A look at minimum optical phonon frequency, mean nearest-neighbour distance and maximum zone-centre phonon frequency without LO shift across crystals that contain phosphorus

Below you'll find the minimum optical phonon frequency, mean nearest-neighbour distance and maximum zone-centre phonon frequency without LO shift of 10 crystals that contain phosphorus. Everything was calculated in the unnamed code at the r2SCAN level. The mean atomic mass is fixed by the formula alone and isn't an output of the calculations.

```json
[
  {"crystal": "Ga3Sb2P (Imm2)", "min. optical phonon at Γ (cm⁻¹)": 59.79, "mean nearest-neighbour distance (Å)": 2.464, "mean atomic mass (u)": 80.6, "max. phonon at Γ, no LO shift (cm⁻¹)": 351},
  {"crystal": "CaFe2P2 (I4/mmm)", "min. optical phonon at Γ (cm⁻¹)": 190.49, "mean nearest-neighbour distance (Å)": 2.349, "mean atomic mass (u)": 42.7, "max. phonon at Γ, no LO shift (cm⁻¹)": 425},
  {"crystal": "AlGa3P4 (P-43m)", "min. optical phonon at Γ (cm⁻¹)": 107.06, "mean nearest-neighbour distance (Å)": 2.364, "mean atomic mass (u)": 45.0, "max. phonon at Γ, no LO shift (cm⁻¹)": 434},
  {"crystal": "Al7GaP8 (Pm)", "min. optical phonon at Γ (cm⁻¹)": 100.01, "mean nearest-neighbour distance (Å)": 2.368, "mean atomic mass (u)": 31.6, "max. phonon at Γ, no LO shift (cm⁻¹)": 439},
  {"crystal": "AlGa2InP4 (P3m1)", "min. optical phonon at Γ (cm⁻¹)": 54.61, "mean nearest-neighbour distance (Å)": 2.387, "mean atomic mass (u)": 50.6, "max. phonon at Γ, no LO shift (cm⁻¹)": 449},
  {"crystal": "P2SeO2 (I4/mmm)", "min. optical phonon at Γ (cm⁻¹)": -454.39, "mean nearest-neighbour distance (Å)": 2.195, "mean atomic mass (u)": 34.6, "max. phonon at Γ, no LO shift (cm⁻¹)": 477},
  {"crystal": "CuAg2PS4 (I-4)", "min. optical phonon at Γ (cm⁻¹)": 17.13, "mean nearest-neighbour distance (Å)": 2.222, "mean atomic mass (u)": 54.8, "max. phonon at Γ, no LO shift (cm⁻¹)": 479},
  {"crystal": "OsP2 (Pnnm)", "min. optical phonon at Γ (cm⁻¹)": 157.29, "mean nearest-neighbour distance (Å)": 2.281, "mean atomic mass (u)": 84.1, "max. phonon at Γ, no LO shift (cm⁻¹)": 538},
  {"crystal": "Li3PSe2S2 (Fmm2)", "min. optical phonon at Γ (cm⁻¹)": 39.07, "mean nearest-neighbour distance (Å)": 2.263, "mean atomic mass (u)": 34.2, "max. phonon at Γ, no LO shift (cm⁻¹)": 544},
  {"crystal": "Ga7BP8 (Pm)", "min. optical phonon at Γ (cm⁻¹)": 85.88, "mean nearest-neighbour distance (Å)": 2.237, "mean atomic mass (u)": 46.7, "max. phonon at Γ, no LO shift (cm⁻¹)": 622}
]
```

Crystals with a larger mean nearest-neighbour distance mostly have a lower maximum zone-centre phonon frequency without LO shift. One exception is AlGa2InP4 against CaFe2P2: AlGa2InP4 has the larger mean nearest-neighbour distance (2.387 Å versus 2.349 Å), but its maximum zone-centre phonon frequency without LO shift is higher, 449 cm⁻¹ versus 425 cm⁻¹. There's a further exception with P2SeO2 and Li3PSe2S2. The mean nearest-neighbour distance of Li3PSe2S2 (2.263 Å) is larger than that of P2SeO2 (2.195 Å), and yet the maximum zone-centre phonon frequency without LO shift of Li3PSe2S2, 544 cm⁻¹, is higher than that of P2SeO2, 477 cm⁻¹. The largest mean nearest-neighbour distance in the table belongs to Ga3Sb2P, at 2.464 Å, and the smallest to P2SeO2, at 2.195 Å. Keep in mind what a negative entry means here. It is an imaginary phonon frequency, and it signals that the crystal is not stable in the form we computed. One caveat: whether all of these crystals can be made is not something this kind of calculation shows, and some exist only on paper.